**Values of density and volume per atom for a set of crystals of space group Pm-3m**

For 19 crystals of space group Pm-3m, I calculated the density and volume per atom with SevenNet-l3i5 in SevenNet 0.13.0, and the results are in the table below. Keep in mind that the mean atomic mass comes from the formula, not from the calculations.

```
crystal,mean atomic mass (u),density (g/cm³),volume per atom (Å³)
Mn3AgN,57.34,7.4,12.821
Sn,118.71,6.7,29.530
MgFe3O4,31.98,5.3,10.063
Mg4SO3,22.16,3.2,11.448
NdB6,29.87,4.9,10.111
Ti3InC,54.09,5.9,15.346
Zr3TiO8,37.46,5.7,10.909
LaRh3B,91.69,9.6,15.787
Zr3VO8,37.72,5.7,10.893
Mn3IrN,74.21,10.4,11.882
Sn3PbSeS3,92.31,5.9,26.085
PdCu3N,62.21,8.9,11.666
Sc3GaN4,32.58,4.8,11.223
Ca3GeO,41.77,3.3,21.300
HfNb3N4,64.15,9.5,11.188
Zn3CuO4,40.46,6.7,10.009
Ta3AlC,116.37,12.5,15.478
Co4N,49.95,8.0,10.347
CeB6,29.28,4.9,9.954
```

Sn has the largest volume per atom in the table, at 29.530 Å³, and CeB6 the smallest, at 9.954 Å³. Crystals with a higher mean atomic mass mostly have a larger volume per atom as well, though not in every case. Against this, Zn3CuO4 has a higher mean atomic mass than Mg4SO3 (40.46 u against 22.16 u), while its volume per atom is smaller: 10.009 Å³ against 11.448 Å³. Comparing Mn3IrN with Ca3GeO also breaks the pattern. With 74.21 u, Mn3IrN has the higher mean atomic mass of the two (against 41.77 u for Ca3GeO), while its volume per atom of 11.882 Å³ is smaller than the 21.300 Å³ of Ca3GeO. Although LaRh3B and Sn3PbSeS3 are nearly matched in mean atomic mass (91.69 u and 92.31 u), their volume per atom is quite different, 15.787 Å³ for LaRh3B and 26.085 Å³ for Sn3PbSeS3.